The band gaps of crystals that contain magnesium

The following table presents calculated values of the band gaps for 11 crystals that contain magnesium. The calculations were performed in VASP 6.6.1 with r2SCAN0. The crystal structures used in these calculations had previously been relaxed with PBEsol. It should be kept in mind that the mean atomic mass follows from the formula and is therefore not an outcome of the calculations.

```
crystal           band gap (eV)  mean atomic mass (u)
Mg2SiSnO6 (R3)             6.58                    29
MgSnO2 (P2_1/m)            3.49                    44
MgWO4 (Cmcm)               7.23                    45
SrMg2Bi2 (P-3m1)           2.16                   111
CaMg2Bi2 (P-3m1)           2.01                   101
MgSO4 (Cmcm)               8.93                    20
MgAlInO4 (R3m)             5.47                    33
MgCdSe2 (P3m1)             3.35                    74
BaMgTi2O6 (R3m)            5.09                    35
MgCdS2 (P3m1)              4.07                    50
MgCdGe2O6 (R3)             5.46                    38
```

As a general tendency, rather than a rule, the crystals with a larger band gap are those with a lower mean atomic mass. The tendency does not hold for MgWO4 and BaMgTi2O6. The band gap is 7.23 eV for MgWO4 and 5.09 eV for BaMgTi2O6, but the mean atomic mass of MgWO4, 45 u, is higher than the 35 u of BaMgTi2O6. Averaged over the 7 crystals that contain oxygen, the band gap is 6.04 eV. For the others, the mean is 2.90 eV. The band gap ranges from 2.01 eV for CaMg2Bi2 to 8.93 eV for MgSO4.